**Computed surface energy, density of states near the Fermi level, mean nearest-neighbour distance and work function for a set of films with (111) faces**

Calculations with PBEsol in VASP 6.6.1 supply the surface energy, density of states near the Fermi level, mean nearest-neighbour distance and work function of the 7 films with (111) faces gathered in the following table.

```
crystal       crystal structure    film  surface energy (J/m²)  DOS within 0.2 eV of the Fermi level (states/eV per atom)  mean nearest-neighbour distance (Å)  work function (eV)
Rh2P(111)          antifluorite  15.8 Å                   1.83                                                      0.377                                 2.36               4.795
TiPd3(111)           Cu3Au type   4.5 Å                   1.86                                                      0.916                                 2.52               5.075
Rb2WCl6(111)              Fm-3m   5.7 Å                   0.08                                                      1.306                                 2.58               3.950
Al3Rh(111)           Cu3Au type  17.7 Å                   0.76                                                      0.279                                 2.63               4.330
Pd(111)                     fcc   8.9 Å                   1.71                                                      2.215                                 2.73               5.373
HgPt3(111)           Cu3Au type  11.5 Å                   1.27                                                      1.013                                 2.79               5.324
HfAl3(111)           Cu3Au type  11.7 Å                   1.17                                                      0.316                                 2.82               4.458
```

As a rule, the surface energy tends to be higher where the work function is larger. One exception is Pd(111): its work function is larger than that of TiPd3(111) (5.373 eV against 5.075 eV), yet its surface energy, 1.71 J/m², is lower than that of TiPd3(111), 1.86 J/m². Between Rb2WCl6(111) and Pd(111) lies the full spread in work function, from 3.950 eV to 5.373 eV.